# Films that contain palladium: calculated mean nearest-neighbour distance and surface energy

The table lists the mean nearest-neighbour distance and surface energy of 13 films that contain palladium. All values were calculated with MACE-MPA-0 in MACE 0.3.16.

```
crystal	crystal structure	film	mean nearest-neighbour distance (Å)	surface energy (J/m²)
Ag3Pd(111)	Cu3Au type	11.8 Å	2.87	0.8
LaPd2Sb2(100)	P4/nmm	4.6 Å	2.75	0.6
NiPd3(001)	C2/c	6.6 Å	2.64	1.4
Ti2Pd3(001)	Cmcm	9.3 Å	2.62	1.4
CuPd(110)	CsCl type	8.5 Å	2.60	1.3
SrPd2As2(100)	I4/mmm	4.4 Å	2.60	0.7
Ni3Pd2(001)	C2/m	10.9 Å	2.50	1.9
CoPd(10-10)	R-3m	5.4 Å	2.49	1.7
NiPd(10-11)	R-3m	7.0 Å	2.49	1.6
PdPtSi2(010)	Pmc2_1	18.3 Å	2.42	1.7
Co3Pd(100)	Imm2	5.1 Å	2.42	2.0
Ni3Pd2PtSi3(010)	Amm2	15.7 Å	2.35	1.7
FePdSi2(001)	P2_1	18.7 Å	2.34	1.5
```

Crystals with a larger mean nearest-neighbour distance tend to have a lower surface energy. Ni3Pd2(001) runs against this tendency when compared with FePdSi2(001). Its mean nearest-neighbour distance is larger, with 2.50 Å as opposed to 2.34 Å. Its surface energy, however, is higher, with 1.9 J/m² as opposed to 1.5 J/m².

Another exception involves NiPd3(001) and SrPd2As2(100). Here NiPd3(001) has a larger mean nearest-neighbour distance, 2.64 Å versus 2.60 Å. Its surface energy of 1.4 J/m² is still higher than the 0.7 J/m² of SrPd2As2(100). The mean nearest-neighbour distance is almost identical for Ti2Pd3(001) (2.62 Å) and SrPd2As2(100) (2.60 Å). The surface energy, by contrast, is 1.4 J/m² for Ti2Pd3(001) and 0.7 J/m² for SrPd2As2(100). Co3Pd(100) shows the highest surface energy in the table, with 2.0 J/m². LaPd2Sb2(100) lies at the other end, with 0.6 J/m².